**Table of layer spacing, energy above the bulk and electron affinity for sheets that contain sulfur**

The table lists the layer spacing, energy above the bulk and electron affinity of 8 sheets that contain sulfur, all calculated with r2SCAN+rVV10 in VASP 6.6.1.

| crystal | form | layer spacing (Å) | energy above the bulk (J/m²) | electron affinity (eV) |
|---|---|---|---|---|
| MgSnP2S6 | 2 layers | 6.57 | 0.245 | 3.792 |
| SnS2 | 3 layers | 5.98 | 0.281 | 5.172 |
| VSnS4 | 2 layers | 5.73 | 0.285 | 6.339 |
| ZrS2 | 3 layers | 5.88 | 0.309 | 5.346 |
| HfTiSe2S2 | 2 layers | 6.02 | 0.326 | 5.534 |
| Ti3SnS8 | 2 layers | 5.82 | 0.329 | 6.410 |
| CoSbS3 | 2 layers | 6.15 | 0.358 | 5.177 |
| WS2 | 3 layers | 6.26 | 0.391 | 4.024 |

The electron affinity and the layer spacing mostly move in opposite directions in this table. The tendency fails for HfTiSe2S2 against SnS2: the electron affinity of HfTiSe2S2 is larger (5.534 eV versus 5.172 eV), and still its layer spacing is larger (6.02 Å versus 5.98 Å).